## Calculated Fermi velocity, mean nearest-neighbour distance, density and maximum atomic spin moment of crystals that contain chromium

Listed are 12 crystals that contain chromium with their Fermi velocity, mean nearest-neighbour distance, density and maximum atomic spin moment, as calculated by PBEsol in GPAW 26.7.0.

```
crystal      structure  mean Fermi velocity (×10⁵ m/s)  mean nearest-neighbour distance (Å)  density (g/cm³)  max. spin moment of an atom (μB)
CrRh3       Cu3Au type                           4.919                                 2.65           11.373                               1.6
CrFeNiCu          P4mm                           2.503                                 2.43            8.676                               2.3
CrFeCoAg         F-43m                           1.372                                 2.58            8.649                               2.8
ZnCrFeCo         F-43m                           1.083                                 2.50            8.022                               2.5
CrNi         CsCl type                           3.432                                 2.46            8.018                               1.9
CrNiSb    half-Heusler                           3.384                                 2.51            7.935                               2.7
CrFeTeSe          P3m1                           3.137                                 2.52            7.664                               2.8
CrFeAs2          P-3m1                           3.520                                 2.41            7.434                               2.2
CrAgTeSe           R3m                           3.669                                 2.45            5.817                               2.9
CrBe2Co        Heusler                           3.331                                 2.30            5.729                               2.0
TiCrSiN            R3m                           2.207                                 2.12            5.188                               0.5
CrP           P6_3/mmc                           2.054                                 2.25            4.560                               1.1
```

A higher density mostly goes with a larger mean nearest-neighbour distance. One departure from this is found for CrFeNiCu compared with CrFeTeSe. The density is higher for CrFeNiCu (8.676 g/cm³ against 7.664 g/cm³), but the mean nearest-neighbour distance is smaller (2.43 Å against 2.52 Å). For CrRh3, a density of 11.373 g/cm³ is obtained, the highest in the table. The lowest, 4.560 g/cm³, is obtained for CrP.

Some of the crystals considered exist only on paper. Calculations of this kind do not settle whether all of them can be made.